The table lists 11 nitrogen vacancies with their defect formation energy and outward shift of the neighbours. All values were calculated with r2SCAN in the unnamed code.

```
crystal     crystal structure                                                                               defect  defect formation energy (eV)  mean outward shift of neighbours (Å)
MoN                  P6_3/mmc                N vacancy, −0.8% biaxial strain in the (0001) plane, cell of 31 atoms                          0.52                                −0.012
Ta4N5                    I4/m                                            N vacancy (5-fold site), cell of 35 atoms                          0.60                                −0.044
W3Mo5N8                    Cm                                            N vacancy (site 3 of 6), cell of 31 atoms                          2.17                                 0.031
Sc3Al2InN6               P3m1                                            N vacancy (site 4 of 6), cell of 47 atoms                          2.37                                 0.023
HfTi3CN3                  R3m  N vacancy (site 3 of 3), +4.5% biaxial strain in the (0001) plane, cell of 31 atoms                          3.22                                 0.053
Ti2AlN3                  C2/m                                            N vacancy (site 3 of 4), cell of 35 atoms                          3.32                                 0.059
Nb2V2CN3                 Imm2                                   N vacancy (next to 3 Nb and 3 V), cell of 31 atoms                          3.43                                 0.034
Zr4CN3                   Pmmm                                            N vacancy (site 1 of 2), cell of 31 atoms                          3.49                                 0.066
Sc3AlN4                I4/mmm                                  N vacancy (next to 1 Al and 5 Sc), cell of 31 atoms                          4.20                                 0.061
GaAlN2                   P3m1                                            N vacancy (site 6 of 6), cell of 47 atoms                          4.39                                −0.063
Si2Ge3SnN8                 Pm                                            N vacancy (site 8 of 8), cell of 27 atoms                          4.55                                −0.074
```

The outward shift of the neighbours ranges from −0.074 Å for the N vacancy in Si2Ge3SnN8 to 0.066 Å for the N vacancy in Zr4CN3. The outward shift of the neighbours does not follow the defect formation energy in any clear way here. The mean outward shift of the neighbours is 0.051 Å for the 3 crystals that contain carbon, and −0.002 Å for the rest. Each defect is neutral, and its energy is for exchange of atoms with the pure elements.